This table gives the effective electron mass, minimum direct gap, formation energy and density of 15 crystals of space group P3m1, as obtained from PBE calculations carried out in VASP.

```
crystal	electron mass (mₑ)	minimum direct gap (eV)	formation energy (eV/atom)	density (g/cm³)
Mg2Zn2TeS3	0.2	0.37	-0.9025	3.50
Mg3Te2Se	0.2	1.83	-0.9812	3.54
ScAl4GaN6	1.0	3.08	-1.2420	3.70
Zn5SnS6	0.9	0.96	-0.6758	4.03
YAl4GaN6	0.3	2.69	-1.1406	4.06
AlGa2In3P6	0.1	0.47	-0.3198	4.08
Ga6AsP5	0.2	0.93	-0.3947	4.21
MgZn5Se3S3	0.1	1.42	-0.8435	4.23
Cd3SnSe2S2	0.2	0.87	-0.5054	4.73
BaSrCaMgGe2O8	0.4	3.62	-2.4509	4.75
MgHgS2	0.1	0.76	-0.7589	4.81
LaSc2AlO6	2.0	3.17	-3.0228	4.85
Zn5HgSe3S3	0.1	0.74	-0.6227	5.19
Zn3CdTe4	0.1	0.76	-0.4421	5.46
Cd3Pb3Te4Se2	0.3	0.60	-0.3664	5.70
```

The minimum direct gap ranges from 0.37 eV for Mg2Zn2TeS3 to 3.62 eV for BaSrCaMgGe2O8. In most cases, a larger minimum direct gap goes together with a lower formation energy. A comparison of Ga6AsP5 with Mg2Zn2TeS3 runs against this tendency: Ga6AsP5 has a larger minimum direct gap (0.93 eV against 0.37 eV), and yet its formation energy, −0.3947 eV/atom, is higher than the −0.9025 eV/atom of Mg2Zn2TeS3. The 4 crystals that contain aluminium have a mean minimum direct gap of 2.35 eV, compared with 1.17 eV for the remaining crystals.